This table lists the ionisation energy and electron affinity of 9 films with (110) faces, calculated with PW91 in SIESTA 5.4.2. Prior to these calculations, all structures had been relaxed using PBE.

```
crystal        crystal structure             film  ionisation energy (eV)  electron affinity (eV)
HfPtSi(110)         half-Heusler            8.6 Å                    3.79                   3.652
Rb2KCrF6(110)              Fm-3m            6.3 Å                    3.84                   1.567
InBi(110)            zinc blende            4.8 Å                    4.29                   3.447
GaSb(110)            zinc blende            4.4 Å                    4.74                   3.721
InAs(110)            zinc blende           15.3 Å                    4.79                   4.333
Ge(110)                     Ia-3  5.0 Å, H-capped                    4.88                   3.488
SiGe(110)            zinc blende  4.0 Å, H-capped                    5.05                   2.790
Lu2Si2O7(110)               C2/m            5.3 Å                    6.28                   2.683
NbBO4(110)              I4_1/amd            4.4 Å                    7.79                   5.412
```

NbBO4(110) shows the highest ionisation energy in the set, 7.79 eV, while HfPtSi(110) shows the lowest, 3.79 eV. Within the present data, the electron affinity gives little indication of the ionisation energy.